Table of distance to the site's neighbours, substitution energy, maximum gap near the Fermi level and maximum atomic spin moment for iron-doped crystals

Below are distance to the site's neighbours, substitution energy, maximum gap near the Fermi level and maximum atomic spin moment of 12 iron-doped crystals. All values were calculated with PBEsol using the unnamed plane-wave code.

| crystal | crystal structure | defect | mean distance to neighbours (Å) | substitution energy (eV) | max. gap near the Fermi level (eV) | max. spin moment of an atom (μB) |
|---|---|---|---|---|---|---|
| SnS2 | I4_1/amd | Fe-doped, cell of 24 atoms | 2.297 | 0.7 | 0.4 | 1.69 |
| CrBO3 | R-3c | Fe-doped, cell of 40 atoms | 1.944 | 2.3 | 0.5 | 2.41 |
| CuPN2 | I-42d | Fe-doped, cell of 32 atoms | 2.052 | 1.1 | 0.6 | 2.43 |
| BaSi2 | Pnma | Fe-doped, cell of 48 atoms | 2.382 | 2.9 | 0.2 | 2.59 |
| La2Ti2O7 | Cmc2_1 | Fe-doped, cell of 44 atoms | 1.909 | 6.2 | 0.9 | 2.74 |
| GeO2 | P4_12_12 | Fe-doped, cell of 24 atoms | 1.767 | 2.6 | 0.9 | 2.85 |
| SiO2 | P3_221 | Fe-doped, cell of 27 atoms | 1.755 | 6.5 | 2.2 | 2.88 |
| ZnTe | wurtzite | Fe-doped, cell of 36 atoms | 2.580 | 1.7 | 0.4 | 3.14 |
| SnSeO4 | Pnma | Fe-doped, cell of 24 atoms | 1.940 | 1.9 | 1.0 | 3.14 |
| ScAl2N3 | P6_3mc | Fe-doped, cell of 36 atoms | 1.927 | 3.8 | 0.9 | 3.22 |
| AlGaIn2N4 | P2_1 | Fe-doped, cell of 32 atoms | 1.984 | 2.1 | 0.4 | 3.37 |
| GaN | wurtzite | Fe-doped, cell of 48 atoms | 1.956 | 2.2 | 1.1 | 3.40 |

A larger maximum gap near the Fermi level tends to go with a smaller distance to the site's neighbours in this set. Fe-doped GaN and Fe-doped La2Ti2O7 go against this: Fe-doped GaN has the larger maximum gap near the Fermi level (1.1 eV against 0.9 eV), yet its distance to the site's neighbours is larger, 1.956 Å against 1.909 Å. Mean maximum gap near the Fermi level: 1.1 eV for the 5 entries that contain oxygen, 0.6 eV for the rest. Fe-doped SiO2 has the largest maximum gap near the Fermi level in the table, 2.2 eV, and Fe-doped BaSi2 the smallest, 0.2 eV. All defects are taken as neutral, and the energies refer to atoms exchanged with the pure elements.